Density and volume per atom for a set of crystals that contain aluminium

This table gives density and volume per atom for 12 crystals that contain aluminium. None of these values are measured. They come from MACE-MPA-0+D3(BJ) calculations carried out in MACE. Unlike the other columns, the mean atomic mass follows from the chemical formula and needs no calculation.

```
crystal     structure  mean atomic mass (u)  density (g/cm³)  volume per atom (Å³)
GaAl3N4         Pm-3m                  25.8             5.04                   8.5
Al5BN6            R32                  19.1             3.35                   9.5
Li2AlGaO4          Pc                  21.8             3.43                  10.6
La3YAl4O12      Im-3m                  40.3             6.26                  10.7
ScAlO3           P3m1                  24.0             3.55                  11.2
Sc2AlIn2N5       C2/m                  41.7             6.14                  11.3
LaTiAlPbO6      F-43m                  51.7             7.42                  11.6
Al2Ga5InN8      I-4m2                  39.3             5.61                  11.7
AlGa6InN8          Cm                  42.0             5.93                  11.8
YAlGaN3          P2_1                  37.9             4.95                  12.7
Al2InSbAs2       Imm2                  73.4             4.66                  26.1
GaAlSb2            Cm                  85.1             4.91                  28.8
```

Of all the crystals listed, GaAlSb2 has the largest volume per atom, at 28.8 Å³. The smallest value belongs to GaAl3N4, at 8.5 Å³. Crystals with a higher mean atomic mass mostly have a larger volume per atom as well, though this is a tendency and not a strict rule. The trend does not hold for Sc2AlIn2N5 and YAlGaN3. The mean atomic mass is 41.7 u for Sc2AlIn2N5 and 37.9 u for YAlGaN3, while the volume per atom is 11.3 Å³ and 12.7 Å³ respectively, so the volume per atom of Sc2AlIn2N5 is smaller. Likewise, GaAl3N4 has a higher mean atomic mass than Li2AlGaO4 (25.8 u and 21.8 u), but its volume per atom is smaller than that of Li2AlGaO4: 8.5 Å³ for GaAl3N4 compared with 10.6 Å³ for Li2AlGaO4.